# Comparing minimum direct gap, volume per atom and density across crystals of three elements

For 13 crystals of three elements, we worked out the minimum direct gap, volume per atom and density. The method was LDA, and the program was Quantum ESPRESSO 7.5. The table shows the values. The column with the mean atomic mass needs no calculation. The formula is enough to find it.

| crystal | structure | mean atomic mass (u) | minimum direct gap (eV) | volume per atom (Å³) | density (g/cm³) |
|---|---|---|---|---|---|
| ZnPbSe2 | P-4m2 | 107.6 | 1.0 | 28.5 | 6.278 |
| AlIn2As3 | Imm2 | 80.2 | 0.3 | 25.5 | 5.216 |
| K3ClO | Pm-3m | 33.7 | 0.9 | 24.7 | 2.272 |
| Ag2BrCl | R-3m | 82.8 | 0.4 | 20.5 | 6.709 |
| Cu2BrCl | P3m1 | 60.6 | 0.5 | 19.2 | 5.239 |
| ZrPb3O5 | I4/mcm | 88.1 | 1.6 | 15.5 | 9.463 |
| Hf5GeN8 | Pm | 76.9 | 1.4 | 14.8 | 8.614 |
| MgZrO3 | Amm2 | 32.7 | 2.3 | 13.7 | 3.958 |
| SiPbF6 | R-3 | 43.7 | 5.7 | 12.5 | 5.790 |
| MgGeN2 | I-42d | 31.2 | 2.8 | 11.5 | 4.520 |
| MgZn2O3 | P3m1 | 33.8 | 1.3 | 11.4 | 4.933 |
| Mg2TiO4 | spinel | 22.9 | 4.6 | 10.2 | 3.737 |
| Si5GeN8 | I-4 | 23.2 | 3.9 | 9.6 | 4.002 |

- The density and the mean atomic mass tend to rise together. A crystal with a higher density usually has a higher mean atomic mass too.
- Si5GeN8 and K3ClO go against this trend. The density of Si5GeN8 is higher (4.002 g/cm³ against 2.272 g/cm³). But its mean atomic mass is lower (23.2 u against 33.7 u).
- The atoms of K3ClO are heavier than those of Si5GeN8. Still, K3ClO has the lower density. This is because each atom takes more space, 24.7 Å³ against 9.6 Å³.
- In the table, the density ranges from 2.272 g/cm³ for K3ClO to 9.463 g/cm³ for ZrPb3O5. So ZrPb3O5 has the highest density and K3ClO the lowest density.